We look at 16 crystals of space group Pmn2_1 that contain oxygen in this table. The columns hold the formation energy, volume per atom and maximum atomic spin moment. Every value was calculated with VASP 6.6.1 using PBE+U.

| crystal | formation energy (eV/atom) | volume per atom (Å³) | max. spin moment of an atom (μB) |
|---|---|---|---|
| CaMnCrO4 | -2.566 | 12.44 | 3.8 |
| CrAg5O4 | -0.662 | 15.55 | 2.0 |
| VCr2O3F3 | -2.666 | 11.34 | 3.0 |
| Na3Tl2CoO4 | -1.286 | 19.50 | 2.9 |
| NaLuMn2O6 | -2.407 | 10.38 | 3.1 |
| CsNbV3O9 | -2.611 | 13.63 | 1.1 |
| Na3VO4 | -2.303 | 15.50 | 0.0 |
| Na4MnTlO4 | -1.533 | 15.38 | 3.8 |
| MnB4O7 | -2.665 | 8.33 | 4.7 |
| K5MnO4 | -1.573 | 19.76 | 3.8 |
| VTlAg2O4 | -1.390 | 16.58 | 0.0 |
| CoAg5O4 | -0.456 | 15.61 | 2.9 |
| BaCr2O4 | -2.626 | 14.05 | 2.9 |
| Na3Li2NiO4 | -1.564 | 12.27 | 2.0 |
| LiV2O5 | -2.408 | 12.77 | 1.0 |
| VAg5O4 | -0.871 | 16.16 | 0.0 |

In this set, CoAg5O4 has the highest formation energy: -0.456 eV/atom. VCr2O3F3 lies at the other end, with -2.666 eV/atom. There is a trend here. As the formation energy goes up, the volume per atom tends to go up too. Expect some exceptions.

The trend does not hold for every pair. Compare CrAg5O4 with K5MnO4. The formation energy of CrAg5O4 is -0.662 eV/atom, that of K5MnO4 is -1.573 eV/atom. But the volume per atom of CrAg5O4 is smaller, at 15.55 Å³ against 19.76 Å³. Look at one pair: MnB4O7 and BaCr2O4. The formation energy hardly differs (-2.665 eV/atom, -2.626 eV/atom). The volume per atom differs a good deal (8.33 Å³, 14.05 Å³). Compare two groups. Group one: the 4 crystals that contain silver, with a mean formation energy of -0.845 eV/atom. Group two: the rest, with -2.184 eV/atom.